The table below lists the density, formation energy and mean nearest-neighbour distance of 8 crystals that contain carbon, calculated with PET-OMat-S in UPET 0.3.1. Unlike the other columns, the mean atomic mass was not calculated. It is fixed by the formula of each crystal.

```
crystal          density (g/cm³)  formation energy (eV/atom)  mean nearest-neighbour distance (Å)  mean atomic mass (u)
HfTaAlC (P-3m1)            10.62                     -0.6329                               2.3843                 99.61
V2WC3 (P-62c)               9.22                     -0.2165                               2.1360                 53.63
HfNb4C2N3 (R3m)             8.97                     -0.9384                               2.2243                 61.62
CaV2C2 (P4mm)               3.43                     -0.1658                               2.0795                 33.20
Na2VCS (P-6m2)              2.33                      0.1154                               2.3997                 28.20
Nb4V2C3 (P-3m1)             7.13                     -0.4623                               2.1382                 56.62
YMn2GeC (Cmcm)              6.58                     -0.4655                               2.1045                 56.68
TiMoSiC (R3m)               5.85                     -0.4426                               2.2519                 45.98
```

HfTaAlC has the highest density in the table, at 10.62 g/cm³, whereas the lowest density belongs to Na2VCS, at 2.33 g/cm³. On the whole, the mean atomic mass is higher where the density is higher. V2WC3 and YMn2GeC go against this tendency. The density is higher for V2WC3 (9.22 g/cm³) than for YMn2GeC (6.58 g/cm³), whereas the mean atomic mass of V2WC3, 53.63 u, is lower than that of YMn2GeC, 56.68 u. Why is YMn2GeC less dense than V2WC3 despite its heavier atoms? Its atoms occupy more room, 14.298 Å³ per atom compared with 9.658 Å³, and density is the mean atomic mass divided by the volume per atom. Averaged over the 4 crystals that contain vanadium, the density is 5.53 g/cm³. The remaining crystals average 8.00 g/cm³.